### A data brief on crystals that contain indium: density of states near the Fermi level and Fermi velocity

For 14 crystals that contain indium, the density of states near the Fermi level and Fermi velocity were calculated with r2SCAN+D3(BJ), using VASP 6.6.1, and are listed in the table. These calculations start from structures that had already been relaxed with PBEsol. The column for mean atomic mass needs no calculation, since the formula determines it.

| crystal | DOS within 0.2 eV of the Fermi level (states/eV per atom) | mean Fermi velocity (×10⁵ m/s) | mean atomic mass (u) |
|---|---|---|---|
| InSi (rock salt) | 0.449 | 12.93 | 71.5 |
| InSi (I-4m2) | 0.435 | 10.69 | 71.5 |
| AlIn (R-3m) | 0.421 | 14.17 | 70.9 |
| InSi (wurtzite) | 0.421 | 8.59 | 71.5 |
| MgIn2 (C2/m) | 0.374 | 12.43 | 84.6 |
| InAgSn2 (P-3m1) | 0.373 | 9.20 | 115.0 |
| In2CuSn (C2/m) | 0.367 | 11.71 | 103.0 |
| In2Ag (I4/mmm) | 0.343 | 12.92 | 112.5 |
| GaInAsN (R3m) | 0.340 | 7.96 | 68.4 |
| SrIn2Ag (P4/mmm) | 0.335 | 7.53 | 106.3 |
| InAuSn2 (P-3m1) | 0.326 | 9.66 | 137.3 |
| GaInSbN (Pmm2) | 0.269 | 7.98 | 80.1 |
| In2PN (R-3m) | 0.254 | 6.95 | 68.7 |
| InBi (P4/nmm) | 0.250 | 7.16 | 161.9 |

In most cases, a crystal whose Fermi velocity is higher also has a higher density of states near the Fermi level. The trend does not hold for In2Ag and InSi (wurtzite). Although In2Ag has a higher Fermi velocity (12.92 ×10⁵ m/s versus 8.59 ×10⁵ m/s), its density of states near the Fermi level is lower, at 0.343 states/eV per atom compared with 0.421 states/eV per atom. The Fermi velocity is highest for AlIn and lowest for In2PN, with values of 14.17 ×10⁵ m/s and 6.95 ×10⁵ m/s.